## Point defects in crystals that contain silver, with defect formation energy, maximum shift of a host atom and outward shift of the neighbours

Each of the 12 point defects in crystals that contain silver in this table has its defect formation energy, maximum shift of a host atom and outward shift of the neighbours given, calculated with PET-MAD-S 1.6 in UPET.

```
crystal    crystal structure                                                                      defect  defect formation energy (eV)  max. shift of a host atom (Å)  mean outward shift of neighbours (Å)
AgBr               rock salt                                                Br vacancy, cell of 31 atoms                           0.6                            0.9                                 -0.86
BaAg4Sb2                R-3m                                  Ag vacancy (7-fold site), cell of 27 atoms                           0.4                            0.5                                 -0.25
Ag4SnBi                F-43m                                                Ag vacancy, cell of 23 atoms                           0.5                            0.3                                 -0.13
Ag3Au3Sn2              P-6m2                                  Sn vacancy (site 2 of 2), cell of 23 atoms                           0.7                            0.4                                 -0.11
MgAgSb                 I-4m2       Mg vacancy, +1.2% biaxial strain in the (001) plane, cell of 23 atoms                           1.0                            0.1                                 -0.10
Mg2Cd3Ag3              P-6m2                                                Cd vacancy, cell of 23 atoms                           0.7                            0.2                                 -0.06
Ta3Ag                  Pm-3n                                                Ag vacancy, cell of 31 atoms                           2.3                            0.0                                 -0.04
InAg6Sn               P4/mmm                        Ag vacancy (next to 8 Ag and 4 Sn), cell of 31 atoms                           0.4                            0.1                                 -0.04
Ti2Ag                 I4/mmm  Ti-on-Ag antisite, +2% biaxial strain in the (001) plane, cell of 27 atoms                           0.6                            0.0                                 -0.01
AlCuAg                  P3m1                                                Cu vacancy, cell of 26 atoms                           0.7                            0.1                                  0.01
Al3Ag                   Cmmm                 Ag-on-Al antisite (next to 4 Ag and 8 Al), cell of 32 atoms                          -0.1                            0.0                                  0.01
RbAgF3      cubic perovskite                                                Ag vacancy, cell of 34 atoms                           2.0                            0.2                                  0.21
```

The outward shift of the neighbours ranges from -0.86 Å for the Br vacancy in AgBr up to 0.21 Å for the Ag vacancy in RbAgF3. Crystals with a larger outward shift of the neighbours mostly have a smaller maximum shift of a host atom. The Ag vacancy in RbAgF3 and the Ag vacancy in Ta3Ag go against this. The Ag vacancy in RbAgF3 has the larger outward shift of the neighbours, 0.21 Å to -0.04 Å, while its maximum shift of a host atom of 0.2 Å is larger than the 0.0 Å of the Ag vacancy in Ta3Ag.

The defects are neutral, and their energies are for atoms exchanged with the pure elements.